This table covers 9 crystals of four elements. Its columns give the formation energy, maximum zone-centre phonon frequency without LO shift, minimum optical phonon frequency and mean nearest-neighbour distance. The numbers come from MACE-MPA-0 calculations run in MACE.

```
crystal            formation energy (eV/atom)  max. phonon at Γ, no LO shift (cm⁻¹)  min. optical phonon at Γ (cm⁻¹)  mean nearest-neighbour distance (Å)
MnZnAl9Mo (P-6m2)                     −0.0188                                 302.1                              −80                               2.6303
Al3SbAsP3 (Pmm2)                      −0.3190                                 398.9                               45                               2.4271
Ta2NbSi3Ge3 (C2)                      −0.3719                                 330.0                              111                               2.6416
ZrHfGe2N4 (Pmm2)                      −0.4187                                 476.0                             −205                               2.2525
CrAgWS4 (P2/m)                        −0.4341                                 355.9                             −103                               2.3990
MgSc4P4O (P-43m)                      −1.1813                                 504.0                              −37                               2.2018
ZrTiNbN3 (Imm2)                       −1.4679                                 484.2                               61                               2.1820
YSc2AlN4 (P4mm)                       −1.5245                                 658.0                             −269                               2.1442
NbPb2SbO6 (Amm2)                      −1.7725                                 773.5                              −44                               2.0135
```

The mean nearest-neighbour distance and the formation energy tend to move together. Where the mean nearest-neighbour distance is larger, the formation energy is usually higher too. A few crystals may not follow this. Take Ta2NbSi3Ge3 and MnZnAl9Mo as a counterexample. Their mean nearest-neighbour distance values are 2.6416 Å and 2.6303 Å. Their formation energy values are −0.3719 eV/atom and −0.0188 eV/atom. So Ta2NbSi3Ge3 has the larger mean nearest-neighbour distance, but its formation energy is lower. Take the 3 crystals that contain niobium. Their formation energy averages −1.2041 eV/atom. The other crystals average −0.6494 eV/atom.

Look at the signs of the phonon frequencies in this table. A negative value here stands for an imaginary frequency. An imaginary frequency means that the structure is not stable in this form. Not every crystal here has been made. Some exist only on paper, and calculations of this kind cannot tell us which ones can be.